### Crystals of space group P4mm: calculated density and mean nearest-neighbour distance

In a series of VASP 6.6.1 calculations with r2SCAN, the density and mean nearest-neighbour distance were determined for 7 crystals of space group P4mm, and the table summarizes the outcome.

| crystal | density (g/cm³) | mean nearest-neighbour distance (Å) |
|---|---|---|
| BaSnS3 | 4.2 | 2.61 |
| YMg2PC | 3.3 | 2.29 |
| AgSn | 8.6 | 2.97 |
| MgCdPb2O4 | 7.7 | 2.18 |
| Cu3Te2 | 7.6 | 2.62 |
| Sr2Pd4BiAs2P | 7.9 | 2.69 |
| Ta2CrRuN2 | 13.1 | 2.11 |

Across this table, the mean nearest-neighbour distance and the density show no clear relation to each other.